Here I collect 12 crystals with the Heusler structure and give their Drude plasma energy and elastic constant C11, each calculated with PBEsol using Quantum ESPRESSO 7.5.

```
crystal  Drude plasma energy (eV)  C11 (GPa)
NbAlRu2                     1.595     431.31
AlGaCo2                     4.156     274.76
TiAlRu2                     4.916     359.45
PtWGe2                      5.052     355.29
IrWGe2                      5.638     387.76
RuWGe2                      6.192     334.71
LiGa2Ru                     6.652     155.91
LiIn2Pd                     6.861     100.52
LiGa2Pd                     7.145     113.66
LiGa2Pt                     7.154     137.18
LiGa2Rh                     7.439     141.77
LiGa2Ir                     7.444     158.75
```

Of all the crystals here, LiGa2Ir has the highest Drude plasma energy (7.444 eV), while NbAlRu2 has the lowest (1.595 eV). A higher Drude plasma energy usually goes with a lower elastic constant C11 here. Compare LiGa2Ir with LiIn2Pd. Although LiGa2Ir has the higher Drude plasma energy, 7.444 eV against 6.861 eV, its elastic constant C11 of 158.75 GPa is higher than that of LiIn2Pd, 100.52 GPa. The 3 crystals that contain aluminium have a mean Drude plasma energy of 3.556 eV, the others one of 6.620 eV.